## Minimum optical phonon frequency and volume per atom for a set of crystals of two elements

This table holds calculated minimum optical phonon frequency and volume per atom for 11 crystals of two elements. The method is LDA, the program CP2K 2026.2.

\begin{tabular}{lrrr}
\hline
crystal & structure & min. optical phonon at Γ (cm⁻¹) & volume per atom (Å³) \\
\hline
VB2 & P6/mmm & 495.52 & 7.5 \\
Al2O3 & R-3c & 308.18 & 8.3 \\
MoSi2 & P6\_222 & 199.70 & 13.0 \\
SnC & P-6m2 & -79.92 & 18.4 \\
AlP & wurtzite & 103.47 & 20.0 \\
Si5Ge3 & P-43m & 99.34 & 20.3 \\
Si7Sn & Pmm2 & 82.38 & 21.0 \\
SiSe2 & P3\_121 & 33.66 & 24.0 \\
B2Te5 & I4/m & 88.15 & 25.3 \\
In3Te4 & Fd-3m & 16.89 & 33.0 \\
InTe & R3m & 33.93 & 34.2 \\
\hline
\end{tabular}

Minimum optical phonon frequency and volume per atom tend to move in opposite directions, a higher minimum optical phonon frequency mostly paired with a smaller volume per atom. One exception is B2Te5. Its minimum optical phonon frequency is higher than that of SnC, 88.15 cm⁻¹ against -79.92 cm⁻¹, but its volume per atom is larger, 25.3 Å³ against 18.4 Å³. InTe has the largest volume per atom, 34.2 Å³, and VB2 the smallest, 7.5 Å³.

A phonon frequency given here as negative is imaginary. The structure in question is therefore not stable in this form.